The table below lists the maximum shift of a host atom, defect formation energy and outward shift of the neighbours of 7 oxygen vacancies in crystals that contain oxygen, all calculated with MACE-MPA-0 in MACE.

| crystal | crystal structure | defect | max. shift of a host atom (Å) | defect formation energy (eV) | mean outward shift of neighbours (Å) |
|---|---|---|---|---|---|
| Al2SiO5 | Pnma | O vacancy (next to 1 Si), cell of 31 atoms | 0.22 | 6.79 | -0.22 |
| AlGaO3 | Cm | O vacancy (next to 1 Al and 3 Ga), cell of 29 atoms | 0.42 | 5.48 | -0.03 |
| Mg2ZnCdO4 | Cm | O vacancy (site 2 of 8), cell of 31 atoms | 0.49 | 4.37 | -0.03 |
| ScGa2InO6 | P3m1 | O vacancy (next to 1 Ga and 3 In), cell of 29 atoms | 0.26 | 4.40 | 0.08 |
| Zr2HfTiO8 | Pm | O vacancy (site 6 of 8), cell of 23 atoms | 0.22 | 5.17 | 0.10 |
| Gd2O3 | P-3m1 | O vacancy (6-fold site), cell of 29 atoms | 0.15 | 5.33 | 0.14 |
| Ca3InO | Pm-3m | O vacancy, cell of 34 atoms | 0.15 | 6.28 | 0.15 |

Crystals with a larger maximum shift of a host atom tend to have a smaller outward shift of the neighbours. One pair that goes against it is the O vacancy in AlGaO3 and the O vacancy in Al2SiO5. Although the O vacancy in AlGaO3 has the larger maximum shift of a host atom, 0.42 Å compared with 0.22 Å, its outward shift of the neighbours of -0.03 Å is larger than the -0.22 Å of the O vacancy in Al2SiO5. The defect energies are for neutral defects, with atoms exchanged with the pure elements.